### Surface energy and mean nearest-neighbour distance of films with (010) faces

This entry covers 16 films with (010) faces. Their surface energy and mean nearest-neighbour distance were calculated with EAM, using LAMMPS 22 Jul 2025.

```
crystal         crystal structure    film  surface energy (J/m²)  mean nearest-neighbour distance (Å)
TiTa(010)                    Cmmm  11.5 Å                    1.7                               2.8087
Al3Ag(010)                   C2/m   8.9 Å                    1.1                               2.7864
TiTa3(010)                   Cmmm   4.7 Å                    1.8                               2.7730
TaW(010)                     Cmmm   9.1 Å                    2.3                               2.7556
Ta2WMo3(010)                 Amm2   6.9 Å                    2.2                               2.7348
W2Mo(010)                    Cmmm  14.3 Å                    2.7                               2.7339
AgW2(010)                    Fmmm   6.6 Å                    1.9                               2.7319
WMo4(010)                    Fmmm   6.6 Å                    2.2                               2.7098
WMo(010)                     Cmme   4.4 Å                    2.4                               2.6948
AgAu2Pt3(010)                Amm2   4.2 Å                    1.8                               2.6181
Al3Ni(010)                   C2/m   8.3 Å                    1.4                               2.5702
FeNiPd(010)                  Imm2   3.5 Å                    1.8                               2.5288
NiCu5(010)                   C2/m   7.2 Å                    1.6                               2.5192
CoNiPt(010)                  Imm2   7.3 Å                    2.4                               2.5130
Fe3CoNiPd(010)                 Cm   7.2 Å                    1.7                               2.5069
FeCo(010)                    Amm2   6.0 Å                    1.8                               2.4300
```

Knowing the mean nearest-neighbour distance of a crystal in this table says little about its surface energy. A similar mean nearest-neighbour distance does not mean a similar surface energy. NiCu5(010) has 2.5192 Å and 1.6 J/m², while CoNiPt(010) has 2.5130 Å and 2.4 J/m². The highest surface energy here is 2.7 J/m², for W2Mo(010). The lowest is 1.1 J/m², for Al3Ag(010). Averaged over the 4 crystals that contain molybdenum, the surface energy is 2.4 J/m². Averaged over all others, it is 1.8 J/m².